## Calculated density and mean nearest-neighbour distance of crystals that contain vanadium

The density and mean nearest-neighbour distance of 9 crystals that contain vanadium have been calculated with PET-MAD-S 1.6+D3(BJ), using UPET. The results are collected in the following table. The mean atomic mass in the table is not a result of the calculations but follows from the formula.

\begin{tabular}{lrrr}
\hline
crystal & density (g/cm³) & mean nearest-neighbour distance (Å) & mean atomic mass (u) \\
\hline
LaVO4 (I4\_1/amd) & 4.67 & 1.83 & 42 \\
TaVO5 (Pm) & 5.99 & 1.81 & 45 \\
V2GaBiO8 (P-1) & 6.16 & 1.81 & 42 \\
V2AlBiO8 (P-1) & 5.77 & 1.79 & 39 \\
CaV2O6 (C2/m) & 3.21 & 1.77 & 26 \\
TaVMo2O11 (R3m) & 4.58 & 1.77 & 40 \\
NbVO5 (Pmn2\_1) & 4.07 & 1.76 & 32 \\
NbVO5 (Cm) & 4.08 & 1.76 & 32 \\
V2O5 (P2\_1/m) & 3.85 & 1.69 & 26 \\
\hline
\end{tabular}

A tendency is seen for the density to rise with the mean atomic mass: a higher mean atomic mass mostly goes with a higher density. An exception is found in LaVO4 and V2AlBiO8: the mean atomic mass of LaVO4 is higher (42 u against 39 u), yet its density is lower (4.67 g/cm³ against 5.77 g/cm³). LaVO4 is the less dense of the two, although its atoms are heavier. This is explained by the room they take up: the volume per atom is 15.03 Å³ for LaVO4, against 11.17 Å³ for V2AlBiO8. Since density is the mean atomic mass divided by the volume per atom, the larger volume outweighs the higher mass.